Here we report the band gap and mean nearest-neighbour distance for 14 crystals that contain oxygen, all calculated with PBEsol using Quantum ESPRESSO.

```
crystal                    band gap (eV)  mean nearest-neighbour distance (Å)
Y2Si2O7 (P2_1/m)                    5.22                               1.7299
Na2SO4 (Fddd)                       5.09                               1.7357
BaZnCO3F2 (P6_3/m)                  5.01                               1.7529
ZrTiSi2O8 (Pm)                      4.23                               1.6935
LaNbO4 (P2/c)                       3.38                               1.9949
LaScAl2O6 (I-42m)                   3.11                               1.9688
SnO2 (P1)                           2.31                               1.9473
Li2TaNbO6 (Pmm2)                    1.91                               1.9285
Sr2NbGaO6 (P4/mmm)                  0.80                               2.0948
LaO (rock salt)                     0.00                               2.5437
SiGePb2O8 (P3m1)                    0.00                               1.8002
Nb4CO3 (Pmmm)                       0.00                               2.1692
Nb2Mo2CO3 (P3m1)                    0.00                               2.1543
LaTiO3 (cubic perovskite)           0.00                               2.1125
```

A larger mean nearest-neighbour distance generally goes with a smaller band gap in this table. The tendency does not hold for LaNbO4 and SiGePb2O8. Although LaNbO4 has a larger mean nearest-neighbour distance (1.9949 Å, against 1.8002 Å for SiGePb2O8), its band gap of 3.38 eV is larger than the 0.00 eV of SiGePb2O8. At 2.5437 Å, the mean nearest-neighbour distance of LaO is the largest in the table. ZrTiSi2O8 sits at the other end with 1.6935 Å.